# Crystals of two elements: calculated density and volume per atom

We report the density and volume per atom of 11 crystals of two elements, calculated at the RPBE+D3(BJ) level with VASP. The mean atomic mass comes from the formula alone and needs no calculation.

| crystal | structure | mean atomic mass (u) | density (g/cm³) | volume per atom (Å³) |
|---|---|---|---|---|
| Hf2N | P-6m2 | 124 | 15.2 | 13.51 |
| CdS | WC type | 72 | 6.7 | 18.02 |
| TaF3 | ReO3 type | 59 | 5.7 | 17.26 |
| SnO2 | rutile | 50 | 7.0 | 11.90 |
| ZnS | wurtzite | 49 | 4.5 | 18.17 |
| CaCl2 | rutile | 37 | 2.3 | 26.19 |
| BP | zinc blende | 21 | 3.3 | 10.57 |
| Al2O3 | Pnnm | 20 | 2.6 | 13.16 |
| MgO | zinc blende | 20 | 3.0 | 11.02 |
| SiC | zinc blende | 20 | 3.5 | 9.59 |
| MgB2 | P6/mmm | 15 | 3.0 | 8.42 |

The volume per atom ranges from 8.42 Å³ for MgB2 to 26.19 Å³ for CaCl2. Crystals with a higher mean atomic mass tend to have a larger volume per atom as well.

Hf2N and CaCl2 go against this trend: Hf2N has the higher mean atomic mass of the two (124 u against 37 u), yet its volume per atom is smaller (13.51 Å³ against 26.19 Å³). Likewise, TaF3 combines a higher mean atomic mass than ZnS (59 u compared with 49 u) with a volume per atom that is smaller (17.26 Å³ compared with 18.17 Å³).